Computed net spin moment per atom, density and volume per atom of crystals of two elements

The table lists the net spin moment per atom, density and volume per atom of 10 crystals of two elements, calculated with PBEsol in GPAW.

```
crystal   structure  net moment per atom (μB)  density (g/cm³)  volume per atom (Å³)
Mn2Au          Fmmm                     0.001            11.89                  14.3
Al5Co3        Im-3m                     0.074             5.28                  12.3
Co3W     Cu3Au type                     0.141            13.31                  11.2
CeGa2        P6/mmm                     0.143             7.27                  21.3
V3O4          Fd-3m                     0.600             5.03                  10.2
Co4N          P-43m                     0.726             8.21                  10.1
Fe2Ge      P6_3/mmc                     1.165             8.65                  11.8
Cr3Se4         C2/m                     1.358             6.02                  18.6
Co7Rh          Fmmm                     1.548             9.72                  11.0
Mn2As        P4/nmm                     1.619             7.77                  13.2
```

Across these crystals, the net spin moment per atom does not follow the volume per atom in any clear way. The mean volume per atom is 11.2 Å³ for the 4 crystals that contain cobalt and 14.9 Å³ for all others.